**Density, volume per atom and lattice parameter b in crystals of space group R-3m**

What follows is a table of density, volume per atom and lattice parameter b for 7 crystals of space group R-3m, all of it calculated with r2SCAN in VASP 6.6.1.

```
crystal    density (g/cm³)  volume per atom (Å³)  b (Å)
MgNiO2               5.226                   9.1   2.97
MgZnO2               5.315                   9.5   3.00
GaCuTe2              7.138                  22.6   4.01
GaAgTe2              7.254                  24.8   4.11
GaInTe2              6.566                  27.8   4.27
Pb2SeS               7.780                  28.0   4.30
Pb5Te2Se3            8.042                  31.6   4.47
```

The lattice parameters b range from 2.97 Å for MgNiO2 up to 4.47 Å for Pb5Te2Se3. Without exception, the crystals line up in the same order whether I sort by lattice parameter b or by volume per atom.